Band gaps of crystals of three elements

The table gives the band gaps calculated for 11 crystals of three elements. The calculations were performed with VASP at the B3LYP level. The atomic positions and cell parameters had been optimized with PBEsol before these calculations were performed. The mean atomic mass was obtained from the formula and not from the calculations.

```
crystal	structure	band gap (eV)	mean atomic mass (u)
Mg2FeH6	Fm-3m	4.583	12
ScAlN2	R-3m	2.386	25
SiGeO4	F-43m	6.506	27
Ca3Mn2O7	Cmcm	2.071	29
Al2AsP	Pmc2_1	2.987	40
SiSnC2	P6_3mc	3.055	43
MgSnN2	P3m1	1.143	43
KBiF6	P4_2/mcm	5.352	45
ScInN2	Pmm2	2.943	47
TiCoAs	half-Heusler	2.269	61
Cs2IBr	P4/mmm	5.478	118
```

Within this set, the mean atomic mass and the band gap appear to be unrelated. For the 3 crystals that contain nitrogen, the band gap averages 2.157 eV, against 4.038 eV for all other entries.